The table holds 11 point defects in crystals that contain aluminium. It lists their change in volume per atom, maximum gap near the Fermi level and distance to the site's neighbours. The unnamed code was used to compute these with r2SCAN.

```
crystal      crystal structure                      defect  change in volume (%)  max. gap near the Fermi level (eV)  mean distance to neighbours (Å)
Al4Ga2As3P3               P3m1  Be-doped, cell of 48 atoms                 -1.10                               1.532                           2.2581
Al3In4Sb7                   Cm  Ge-doped, cell of 42 atoms                 -0.97                               0.743                           2.6132
AlGaSbAs                  Pmm2  Si-doped, cell of 32 atoms                 -0.17                               0.519                           2.4395
Al6Ge5                    R-3c  Si-doped, cell of 66 atoms                 -0.13                               0.656                           2.5741
AlGa7N8                   P3m1                    3.57% Mg                  0.36                               2.475                           2.0255
Al4Ga3AsP6                 R3m  Pb-doped, cell of 42 atoms                  2.08                               0.781                           2.6751
Al2In2SbAs3               Pmm2  Te-doped, cell of 32 atoms                  2.26                               0.558                           2.8242
AlN                zinc blende   S-doped, cell of 54 atoms                  2.30                               3.736                           2.2009
Al2Ga2SnO8                C2/m                     2.5% Cl                  2.90                               3.444                           2.4117
GaAlN2                    P3m1  Sn-doped, cell of 32 atoms                  3.57                               2.542                           2.1072
AlIn5N6                   P3m1  Se-doped, cell of 36 atoms                  4.19                               0.232                           2.5877
```

The maximum gap near the Fermi level mostly falls as the distance to the site's neighbours grows. A few crystals may break this pattern. An exception: Pb-doped Al4Ga3AsP6 has a distance to the site's neighbours of 2.6751 Å, above the 2.4395 Å of Si-doped AlGaSbAs. Its maximum gap near the Fermi level, 0.781 eV, is larger than the 0.519 eV of Si-doped AlGaSbAs.

Te-doped Al2In2SbAs3 and Se-doped AlIn5N6 likewise go against the tendency. The distance to the site's neighbours of Te-doped Al2In2SbAs3 (2.8242 Å) is larger than that of Se-doped AlIn5N6 (2.5877 Å). Even so, the maximum gap near the Fermi level of Te-doped Al2In2SbAs3 (0.558 eV) is larger than that of Se-doped AlIn5N6 (0.232 eV). Of all crystals here, S-doped AlN has the largest maximum gap near the Fermi level. Its value is 3.736 eV. The smallest maximum gap near the Fermi level is that of Se-doped AlIn5N6, at 0.232 eV.